### Crystals that contain oxygen: computed density of states near the Fermi level, degree of spin polarisation near the Fermi level and maximum atomic spin moment

I calculated the density of states near the Fermi level, degree of spin polarisation near the Fermi level and maximum atomic spin moment of 9 crystals that contain oxygen with RPBE in GPAW 26.7.0. The results are in the table. The structures used here were relaxed beforehand with PBE. The mean atomic mass is not an output of the calculations but is fixed by the formula.

```
crystal	structure	DOS within 0.2 eV of the Fermi level (states/eV per atom)	mean atomic mass (u)	degree of spin polarisation (%)	max. spin moment of an atom (μB)
TiVO4	Cmmm	0.5	27	99.9	0.95
Sr2TiCrO6	P4/mmm	0.3	37	100.0	1.83
LaTiO3	P3m1	0.5	47	99.3	0.79
SrRuO3	I4/mcm	0.4	47	37.9	1.31
Sr2RuSnO6	C2/m	0.5	49	99.9	1.41
MnCdO2	P4/mmm	0.1	50	86.2	4.40
BaCoSO	Cmcm	0.4	61	92.4	2.32
BiFeO3	R3c	0.6	63	58.9	3.34
CoPbSO	Cmcm	0.4	79	94.5	2.33
```

The maximum atomic spin moment is largest for MnCdO2 (4.40 μB) and smallest for LaTiO3 (0.79 μB). There is a tendency for the mean atomic mass to be higher in crystals whose maximum atomic spin moment is larger. MnCdO2 and CoPbSO go against this. The maximum atomic spin moment of MnCdO2 is larger (4.40 μB against 2.33 μB), but its mean atomic mass is lower (50 u against 79 u). Split the table by whether the crystals contain titanium: the 3 that do average 1.19 μB in maximum atomic spin moment, the others 2.52 μB.

Whether each of these crystals can actually be made is not something these calculations show. Some are known only on paper.